### Calculated density, mean nearest-neighbour distance and formation energy of crystals that contain palladium

The calculations used PBEsol in VASP 6.6.1 and cover 20 crystals that contain palladium. For each, the table gives the density, mean nearest-neighbour distance and formation energy.

```
crystal          structure  density (g/cm³)  mean nearest-neighbour distance (Å)  formation energy (eV/atom)
TlAuPd2           P4_2/mmc             15.1                                2.798                       -0.15
CdAuPd6             P4/mmm             12.9                                2.779                       -0.15
MnCo2NiPd12         I4/mmm             11.3                                2.663                       -0.01
AuPd2Sn2              P3m1             11.2                                2.688                       -0.42
PdBi2                 Pnnm             11.1                                2.734                       -0.21
ZrHfPdPtSi2         Pmc2_1             10.9                                2.553                       -1.14
InPd             CsCl type             10.7                                2.813                       -0.52
NiAgPdSn            P4/mmm             10.7                                2.687                       -0.25
MnFe11Pd2Pt2          Amm2             10.6                                2.534                        0.04
TiZnCdPd              Pmm2              8.6                                2.713                       -0.22
Ga2Pd               I4/mcm              8.5                                2.630                       -0.44
Ti3Ga2Pd3B            Amm2              8.1                                2.433                       -0.53
Co6PdPtSi8              R3              8.0                                2.336                       -0.62
TiPdGe2             Pmn2_1              8.0                                2.569                       -0.45
MgPd2Sn2            P4/nmm              7.7                                2.731                       -0.35
Ti2TaPdSi4            Pmmm              7.1                                2.555                       -0.47
Sc2Al3Pd3            P-4m2              6.3                                2.769                       -0.68
CaPd2Si2            I4/mmm              6.0                                2.564                       -0.84
Al2Pd         antifluorite              5.2                                2.550                       -0.61
LiGaPdF6             P-31c              4.8                                1.946                       -2.13
```

In most cases, the crystals with the higher formation energy also have the higher density. The tendency does not hold for MgPd2Sn2 and ZrHfPdPtSi2. Although MgPd2Sn2 has a higher formation energy, -0.35 eV/atom compared with -1.14 eV/atom, its density of 7.7 g/cm³ is lower than the 10.9 g/cm³ of ZrHfPdPtSi2. MnFe11Pd2Pt2 shows the highest formation energy, 0.04 eV/atom. At the other end, LiGaPdF6 has the lowest formation energy, -2.13 eV/atom.